## Calculated density and mean nearest-neighbour distance of crystals of space group Pm that contain oxygen

This table gives the density and mean nearest-neighbour distance of 9 crystals of space group Pm that contain oxygen, as obtained from PBE calculations carried out in SIESTA. No calculation is needed for the mean atomic mass, which follows from the formula.

| crystal | mean atomic mass (u) | density (g/cm³) | mean nearest-neighbour distance (Å) |
|---|---|---|---|
| HfTi2Pb3O9 | 69.3 | 8.436 | 2.0444 |
| MgCdCo2O4 | 39.8 | 5.009 | 2.0054 |
| MgZnO2 | 30.4 | 4.084 | 1.9977 |
| Zn3CuO4 | 40.5 | 5.498 | 1.9775 |
| TaNbO5 | 50.6 | 5.936 | 1.9406 |
| TiWO5 | 44.5 | 6.026 | 1.8600 |
| TaNbV2O10 | 38.3 | 4.775 | 1.7868 |
| YBiH2O4 | 45.5 | 6.167 | 1.6584 |
| CsNaH2O2 | 31.7 | 2.765 | 1.5312 |

The highest density in the table belongs to HfTi2Pb3O9, with 8.436 g/cm³, and the lowest density to CsNaH2O2, with 2.765 g/cm³. Looking down the table, one sees that the density mostly follows the mean atomic mass: crystals with a higher mean atomic mass usually have a higher density. The trend does not hold for TaNbO5 and TiWO5. Although TaNbO5 has the higher mean atomic mass of the two (50.6 u against 44.5 u), its density is lower than that of TiWO5 (5.936 g/cm³ against 6.026 g/cm³). To obtain the density in g/cm³, divide the mean atomic mass in u by the volume per atom in Å³ and multiply by 1.6605.